Exercise: comparing formation energy and density across crystals that contain magnesium

The values in the table are not measured but calculated: formation energy and density for 12 crystals that contain magnesium, obtained with SevenNet-0 in SevenNet.

```
crystal              formation energy (eV/atom)  density (g/cm³)
Mg2SeS (P3m1)                           -1.3245             2.65
MgAlGaO4 (R3m)                          -2.4158             4.17
MgSnTeSe (Ima2)                         -0.5738             4.99
MgCdSi2As4 (I-4)                        -0.2347             4.16
MgZn2O3 (Imm2)                          -1.8612             4.54
MgCdSiGeO6 (R3)                         -1.9653             5.69
Mg2Cd2SiSnO8 (Imm2)                     -1.9617             5.37
MgZn3O4 (Imm2)                          -1.7190             5.02
MgHgBi (P4/nmm)                         -0.1090             9.04
KMgBi (P4/nmm)                          -0.4846             4.27
MgZn6O7 (Cm)                            -1.6352             5.06
MgZnCd2S4 (Pmmm)                        -0.7000             4.78
```

Looking down the density column, the largest value belongs to MgHgBi (9.04 g/cm³) and the smallest to Mg2SeS (2.65 g/cm³). For this set, the formation energy and the density appear to be unrelated.